**Calculated net spin moment per atom, formation energy and volume per atom of crystals of space group R-3m that contain iron**

Using VASP at the PBE level, we calculated the net spin moment per atom, formation energy and volume per atom of 13 crystals of space group R-3m that contain iron. The table summarizes the results. Unlike the other columns, the mean atomic mass comes directly from the formula, not from the calculations. These results say nothing about the synthesis of the crystals, and several of them exist only as computed structures.

| crystal | net moment per atom (μB) | formation energy (eV/atom) | volume per atom (Å³) | mean atomic mass (u) |
|---|---|---|---|---|
| Fe2Rh8As3P2 | 0.2 | -0.443 | 14.80 | 81.4 |
| Fe3Pd2 | 1.8 | 0.053 | 13.65 | 76.1 |
| Mn2Fe4HgGe | 1.4 | 0.250 | 12.94 | 75.8 |
| Fe3Bi3S8 | 0.9 | -0.193 | 23.11 | 75.1 |
| InFe2Co4Ge | 1.4 | -0.061 | 12.60 | 66.9 |
| Y2Fe2Co15 | 1.4 | -0.112 | 12.70 | 61.8 |
| InFe2Co4Si | 1.3 | -0.152 | 12.25 | 61.3 |
| Y2Mn6Fe11 | 1.1 | 0.056 | 12.82 | 59.0 |
| FeCo2Ni | 1.6 | 0.036 | 11.10 | 58.1 |
| Fe4Co | 2.4 | -0.033 | 11.55 | 56.5 |
| ScIn3Fe2S8 | 0.6 | -0.673 | 21.46 | 54.1 |
| Fe3AuSi6 | 0.0 | -0.221 | 13.88 | 53.3 |
| LaFe12B6 | 1.0 | -0.278 | 10.50 | 46.0 |

- Mn2Fe4HgGe has the highest formation energy in the table at 0.250 eV/atom, while ScIn3Fe2S8 has the lowest at -0.673 eV/atom.
- A larger net spin moment per atom mostly goes with a higher formation energy.
- Fe4Co departs from this trend: its net spin moment per atom of 2.4 μB exceeds the 1.4 μB of Mn2Fe4HgGe, yet its formation energy of -0.033 eV/atom is lower than the 0.250 eV/atom of Mn2Fe4HgGe.
- Averaged over the 3 crystals that contain indium, the formation energy is -0.295 eV/atom. The remaining crystals average -0.089 eV/atom.